### Surface energy, work function and mean nearest-neighbour distance of films that contain palladium

For 10 films that contain palladium I computed surface energy, work function and mean nearest-neighbour distance at the PBEsol level in Quantum ESPRESSO 7.5. The table gives the values.

```
crystal        crystal structure    film  surface energy (J/m²)  work function (eV)  mean nearest-neighbour distance (Å)
NiPdGe2(010)              P2_1/m   5.2 Å                   1.43                4.51                               2.3392
Pd2SiGe(010)              P2_1/m   7.0 Å                   1.46                4.60                               2.3969
PdSi(100)                   Pnma  11.1 Å                   1.82                4.88                               2.4085
PdPtGe2(010)              Pmc2_1   6.1 Å                   1.82                4.92                               2.4470
PdGe(010)                   Pnma   7.1 Å                   1.37                4.58                               2.4549
CaPd2Si2(100)             I4/mmm   4.2 Å                   1.33                4.10                               2.4864
AlPd(110)              CsCl type   6.5 Å                   1.42                4.77                               2.5889
SrPd2Ge2(100)             I4/mmm   6.6 Å                   1.03                3.72                               2.6069
Li2InPd(110)               F-43m   6.7 Å                   0.99                3.80                               2.6381
AuPd(001)                   P2/m  11.5 Å                   1.37                5.43                               2.7906
```

- The largest mean nearest-neighbour distance in the table belongs to AuPd(001) (2.7906 Å), the smallest to NiPdGe2(010) (2.3392 Å).
- The mean nearest-neighbour distance and the surface energy tend to move in opposite directions: a larger mean nearest-neighbour distance usually comes with a lower surface energy.
- PdPtGe2(010) and NiPdGe2(010) are an exception. PdPtGe2(010) has the larger mean nearest-neighbour distance (2.4470 Å against 2.3392 Å). Yet its surface energy is higher, at 1.82 J/m² against 1.43 J/m².
- With mean nearest-neighbour distances of 2.4470 Å and 2.4549 Å, PdPtGe2(010) and PdGe(010) are nearly alike in this respect, but not in surface energy, which is 1.82 J/m² and 1.37 J/m².